# A table of density, mean nearest-neighbour distance and density of states near the Fermi level for crystals that contain tellurium

For 12 crystals that contain tellurium, the table gives the density, mean nearest-neighbour distance and density of states near the Fermi level. These are calculated values, obtained with vdW-DF-C09 in SIESTA.

```
crystal    structure  density (g/cm³)  mean nearest-neighbour distance (Å)  DOS within 0.2 eV of the Fermi level (states/eV per atom)
SrZrTe6         Amm2             6.57                                 3.09                                                      0.419
LiMo3Te6       P-3m1             7.45                                 2.77                                                      0.578
ZrSnTe4        P-3m1             6.50                                 2.94                                                      0.373
NbTe2       P6_3/mmc             7.24                                 2.81                                                      1.045
TaWTe3S         P3m1             9.18                                 2.68                                                      0.743
GaSbTe3          R3m             6.55                                 2.92                                                      0.326
Zr2TeS3         P3m1             4.71                                 2.61                                                      0.217
NiAsTe          Immm             7.70                                 2.59                                                      0.625
ZrTeSe          P3m1             6.09                                 2.76                                                      0.225
ScGeSbTe4        R3m             5.96                                 2.92                                                      0.114
Cd5Te4S       I4/mmm             7.03                                 2.85                                                      0.348
CdPbTeSe       P-6m2             5.83                                 2.80                                                      0.061
```

Of all the crystals listed, NbTe2 has the highest density of states near the Fermi level (1.045 states/eV per atom) and CdPbTeSe the lowest (0.061 states/eV per atom). There is a tendency for the density of states near the Fermi level and the density to rise together, so a higher density of states near the Fermi level usually comes with a higher density. Compare NbTe2 and NiAsTe. The density of states near the Fermi level is higher for NbTe2 (1.045 states/eV per atom against 0.625 states/eV per atom), but the density of NbTe2 is lower (7.24 g/cm³ against 7.70 g/cm³), contrary to the trend.